A comparison of formation energy, minimum direct gap and effective electron mass across crystals that contain gallium

Listed below are 7 crystals that contain gallium, each with its formation energy, minimum direct gap and effective electron mass, all calculated with r2SCAN as implemented in VASP.

```
crystal             formation energy (eV/atom)  minimum direct gap (eV)  electron mass (mₑ)
Li2GaInO4 (C2/m)                       -2.0731                     3.81                0.38
Y3Sc2GaN6 (P2/m)                       -1.6406                     0.81                0.30
YScGaN3 (C2/m)                         -1.3795                     1.50                0.40
ScAlGaN3 (P3m1)                        -1.2383                     2.44                0.51
Al3Ga2Sb4As (Imm2)                     -0.2968                     0.86                0.10
Ga4InSb4P (I-4)                        -0.2545                     0.52                0.03
GaAlSb2 (Pmc2_1)                       -0.2288                     0.80                0.15
```

The formation energy is highest for GaAlSb2, at -0.2288 eV/atom, and lowest for Li2GaInO4, at -2.0731 eV/atom. The table shows a broad inverse tendency: where the formation energy is higher, the minimum direct gap is usually smaller.

ScAlGaN3 departs from this tendency. Its formation energy is higher than that of Y3Sc2GaN6 (-1.2383 eV/atom against -1.6406 eV/atom), yet its minimum direct gap is larger (2.44 eV against 0.81 eV). Of the crystals in the table, 3 contain antimony. Their mean formation energy is -0.2600 eV/atom, while that of the remaining crystals is -1.5829 eV/atom.